**Computed density, effective hole mass, volume per atom and minimum direct gap: crystals that contain yttrium**

Each row of the table below is one of 7 crystals that contain yttrium. The columns give the density, effective hole mass, volume per atom and minimum direct gap, which we calculated with PBE+D3(BJ) in GPAW 26.7.0.

| crystal | structure | density (g/cm³) | hole mass (mₑ) | volume per atom (Å³) | minimum direct gap (eV) |
|---|---|---|---|---|---|
| YCl3 | C2/m | 2.746 | 1.429 | 29.52 | 4.58 |
| YScCl6 | R3 | 2.619 | 1.395 | 27.47 | 4.08 |
| YAlO3 | P3m1 | 4.523 | 1.325 | 12.03 | 3.06 |
| LiYPCl | R3m | 3.174 | 1.599 | 21.22 | 2.30 |
| Y2SeS2 | P-3m1 | 3.337 | 1.333 | 31.94 | 1.91 |
| YBiSe2S | R3m | 6.044 | 0.828 | 26.81 | 1.18 |
| YBi2SbS6 | Cm | 5.477 | 0.930 | 24.89 | 1.14 |

Looking down the minimum direct gap column, we found the largest value for YCl3 (4.58 eV) and the smallest for YBi2SbS6 (1.14 eV). The minimum direct gap and the density tended to move in opposite directions. Crystals whose minimum direct gap was larger mostly had a density that was lower. The trend breaks for YCl3 and YScCl6. Although the minimum direct gap of YCl3 is larger (4.58 eV, compared with 4.08 eV for YScCl6), the density of YCl3 is higher (2.746 g/cm³, compared with 2.619 g/cm³). Averaged over the 3 crystals that contain sulfur, the minimum direct gap was 1.41 eV. Averaged over the others, it was 3.50 eV.